### Calculated change in volume per atom and distance to the site's neighbours for point defects in crystals that contain germanium

Below are the change in volume per atom and distance to the site's neighbours of 11 point defects in crystals that contain germanium, all calculated with PBEsol using GPAW.

```json
[
  {"crystal": "V3Ge", "crystal structure": "Pm-3n", "defect": "In-doped, cell of 32 atoms", "change in volume (%)": 1.624, "mean distance to neighbours (Å)": 2.738},
  {"crystal": "Si3Ge", "crystal structure": "Cmcm", "defect": "Bi-doped, +2.4% biaxial strain in the (010) plane, cell of 32 atoms", "change in volume (%)": 0.674, "mean distance to neighbours (Å)": 2.660},
  {"crystal": "Si3Ge2Sn", "crystal structure": "P3m1", "defect": "O-doped, cell of 24 atoms", "change in volume (%)": -0.285, "mean distance to neighbours (Å)": 2.586},
  {"crystal": "SiGe", "crystal structure": "Cm", "defect": "8.33% As, −1% biaxial strain in the (10-10) plane", "change in volume (%)": 0.461, "mean distance to neighbours (Å)": 2.463},
  {"crystal": "SiGe7", "crystal structure": "Amm2", "defect": "P-doped, cell of 32 atoms", "change in volume (%)": 0.405, "mean distance to neighbours (Å)": 2.432},
  {"crystal": "Si3Ge5", "crystal structure": "P-43m", "defect": "16.7% Ga", "change in volume (%)": 0.938, "mean distance to neighbours (Å)": 2.425},
  {"crystal": "Ge7C", "crystal structure": "P-3m1", "defect": "25% B", "change in volume (%)": 0.354, "mean distance to neighbours (Å)": 2.215},
  {"crystal": "Si4Ge5Sn", "crystal structure": "R3m", "defect": "B-doped, cell of 30 atoms", "change in volume (%)": -2.913, "mean distance to neighbours (Å)": 2.146},
  {"crystal": "Ge", "crystal structure": "diamond", "defect": "B-doped, cell of 32 atoms", "change in volume (%)": -3.276, "mean distance to neighbours (Å)": 2.129},
  {"crystal": "SiGe3C4", "crystal structure": "Cm", "defect": "16.7% Sb", "change in volume (%)": 1.966, "mean distance to neighbours (Å)": 2.118},
  {"crystal": "Si3GeO8", "crystal structure": "C2/m", "defect": "F-doped, cell of 36 atoms", "change in volume (%)": 2.284, "mean distance to neighbours (Å)": 1.963}
]
```

The distance to the site's neighbours does not follow the change in volume per atom in any clear way here. At the top of the change in volume per atom range is F-doped Si3GeO8 with 2.284 %, and at the bottom is B-doped Ge with −3.276 %.